## Films that contain oxygen and their surface energy, minimum direct gap and mean nearest-neighbour distance

Below are the surface energy, minimum direct gap and mean nearest-neighbour distance of 6 films that contain oxygen. All values were calculated with RPBE using SIESTA 5.4.2.

```
crystal       crystal structure    film  surface energy (J/m²)  minimum direct gap (eV)  mean nearest-neighbour distance (Å)
SiO2(100)                rutile   4.2 Å                  0.855                    4.494                               1.7196
TiO2(100)              P4_2/mnm   4.6 Å                  0.422                    3.099                               1.8310
ZnP2O6(001)                C2/c   4.7 Å                  0.713                    2.961                               1.5865
GeO2(0001)               P3_221   7.7 Å                  0.741                    2.368                               1.8051
Ta2O5(010)                 Cmmm  19.7 Å                  0.484                    1.865                               1.9512
In2O3(10-11)               R-3c   4.6 Å                  0.940                    1.022                               2.1297
```

The minimum direct gap is largest for SiO2(100) and smallest for In2O3(10-11), with values of 4.494 eV and 1.022 eV. Where the minimum direct gap is larger, the mean nearest-neighbour distance is usually smaller. SiO2(100) and ZnP2O6(001) go against this. The minimum direct gap of SiO2(100) is larger (4.494 eV versus 2.961 eV), but its mean nearest-neighbour distance, 1.7196 Å, is larger than the 1.5865 Å of ZnP2O6(001).